**Maximum shift of a host atom and outward shift of the neighbours in a set of point defects in crystals that contain phosphorus**

The maximum shift of a host atom and outward shift of the neighbours shown here for 14 point defects in crystals that contain phosphorus were obtained by calculation, with SevenNet-0 as the method and SevenNet as the program.

\begin{tabular}{lrrrr}
\hline
crystal & crystal structure & defect & max. shift of a host atom (Å) & mean outward shift of neighbours (Å) \\
\hline
Al3GaP4 & Cm & P vacancy (site 2 of 4), cell of 31 atoms & 0.70 & -0.130 \\
GaIn2As2P & Imm2 & As vacancy (next to 2 Ga and 2 In), cell of 29 atoms & 0.56 & -0.291 \\
Al3In2P5 & R3m & Al vacancy (site 2 of 3), cell of 29 atoms & 0.44 & -0.257 \\
Ga4As3P & P-43m & P vacancy, cell of 31 atoms & 0.35 & -0.340 \\
Al4Ga3AsP6 & R3m & Ga vacancy (next to 3 As and 1 P), cell of 55 atoms & 0.33 & -0.316 \\
Al2InP3 & P3m1 & Al-on-P antisite (next to 1 Al and 3 In), cell of 24 atoms & 0.32 & 0.110 \\
AlGa5As2P4 & P3m1 & P vacancy (site 4 of 4), cell of 35 atoms & 0.32 & -0.182 \\
GaInP2 & Pmn2\_1 & P-on-In antisite, −2.25\% biaxial strain in the (001) plane, cell of 32 atoms & 0.24 & -0.217 \\
Al10Sb5As4P & P1 & P-on-As antisite (site 4 of 4), cell of 40 atoms & 0.10 & -0.084 \\
Ga2AsP & P3m1 & As-on-P antisite (site 3 of 3), cell of 36 atoms & 0.08 & 0.070 \\
In3AsP2 & Imm2 & As-on-P antisite, cell of 30 atoms & 0.07 & 0.070 \\
In3SbAsP & Pm & P-on-As antisite (site 2 of 2), cell of 24 atoms & 0.07 & -0.070 \\
Al6Sb3As2P & P31m & P-on-Al antisite (next to 1 As and 3 Sb), cell of 36 atoms & 0.06 & -0.058 \\
Al12Sb2AsP9 & Cm & P-on-Al antisite (site 8 of 8), cell of 24 atoms & 0.05 & -0.014 \\
\hline
\end{tabular}

Of all the crystals listed, the P vacancy in Al3GaP4 has the largest maximum shift of a host atom (0.70 Å) and the P-on-Al antisite in Al12Sb2AsP9 the smallest (0.05 Å). There is an inverse tendency here: a larger maximum shift of a host atom usually comes with a smaller outward shift of the neighbours. One exception is the Al-on-P antisite in Al2InP3 compared with the P-on-As antisite in In3SbAsP. Although the maximum shift of a host atom of the Al-on-P antisite in Al2InP3 is larger, at 0.32 Å against 0.07 Å, its outward shift of the neighbours of 0.110 Å is larger than the −0.070 Å of the P-on-As antisite in In3SbAsP. Grouping by whether they contain antimony, we find a mean maximum shift of a host atom of 0.07 Å for the 4 that do and 0.34 Å for those that do not.